### Density and mean nearest-neighbour distance for a set of crystals of three elements

Calculations with VASP at the PW91 level furnish the density and mean nearest-neighbour distance of the 10 crystals of three elements collected in the following table. It should be borne in mind that the mean atomic mass follows from the formula rather than from the calculations.

```
crystal          structure  density (g/cm³)  mean nearest-neighbour distance (Å)  mean atomic mass (u)
CsSnI3    cubic perovskite            4.206                               3.4091                   126
LaVO4             I4_1/amd            4.541                               1.8572                    42
SiGe6Sn5              P31m            5.123                               2.5806                    88
Ge2Sn3C               P3m1            5.593                               2.4574                    86
Ti2CuRu             P4/mmm            7.402                               2.6636                    65
TaAlO4               P-4m2            7.461                               1.9198                    45
ZrMoN2                R-3m            8.027                               2.2308                    54
Mn6NiIr              P-6m2           10.714                               2.4264                    73
FeNiPt                P3m1           12.984                               2.5467                   103
TaW4Mo3               Cmmm           15.392                               2.7416                   151
```

No crystal in the table exceeds CsSnI3 in mean nearest-neighbour distance (3.4091 Å), and none falls below LaVO4 (1.8572 Å). On the whole, crystals with a larger mean nearest-neighbour distance also have a higher mean atomic mass, though the tendency is not without exceptions. Compare Ti2CuRu with Ge2Sn3C: the mean nearest-neighbour distance is larger for Ti2CuRu (2.6636 Å, against 2.4574 Å), whereas the mean atomic mass is lower (65 u, against 86 u).